### Crystals that contain tungsten and their shear modulus, Fermi velocity, density of states near the Fermi level and longitudinal speed of sound

GPAW 26.7.0 calculations with LDA supplied the shear modulus, Fermi velocity, density of states near the Fermi level and longitudinal speed of sound of the 11 crystals that contain tungsten tabulated below.

| crystal | structure | shear modulus (GPa) | mean Fermi velocity (×10⁵ m/s) | DOS within 0.2 eV of the Fermi level (states/eV per atom) | longitudinal speed of sound (km/s) |
|---|---|---|---|---|---|
| WSiGe | I4mm | 172.5 | 4.99 | 0.16 | 6.30 |
| NbW3 | P4/mmm | 133.2 | 8.27 | 0.38 | 5.29 |
| NbW2 | I4/mmm | 125.9 | 8.48 | 0.39 | 5.30 |
| TaW2Mo | F-43m | 132.2 | 7.89 | 0.41 | 5.26 |
| W2Mo | I4/mmm | 148.4 | 7.38 | 0.51 | 5.55 |
| TiTaRuW | F-43m | 89.4 | 4.88 | 0.52 | 5.15 |
| WMo | CsCl type | 146.7 | 6.56 | 0.53 | 5.77 |
| Nb2WMo | P2/m | 89.2 | 6.83 | 0.58 | 5.53 |
| WSe3 | ReO3 type | 33.0 | 6.20 | 0.68 | 4.66 |
| NiW3 | Cu3Au type | 92.6 | 5.68 | 0.75 | 4.89 |
| TaRuWMo | F-43m | 122.2 | 4.15 | 0.75 | 5.47 |

Of the crystals listed, WSiGe has the highest longitudinal speed of sound, 6.30 km/s, and WSe3 the lowest, 4.66 km/s. The shear modulus and the longitudinal speed of sound mostly rise together in this table. Against the trend, TaW2Mo combines a higher shear modulus than Nb2WMo (132.2 GPa versus 89.2 GPa) with a lower longitudinal speed of sound (5.26 km/s versus 5.53 km/s). Another exception is formed by NbW3 and TaRuWMo, since NbW3 combines the higher shear modulus (133.2 GPa, versus 122.2 GPa for TaRuWMo) with a longitudinal speed of sound that is lower (5.29 km/s, versus 5.47 km/s).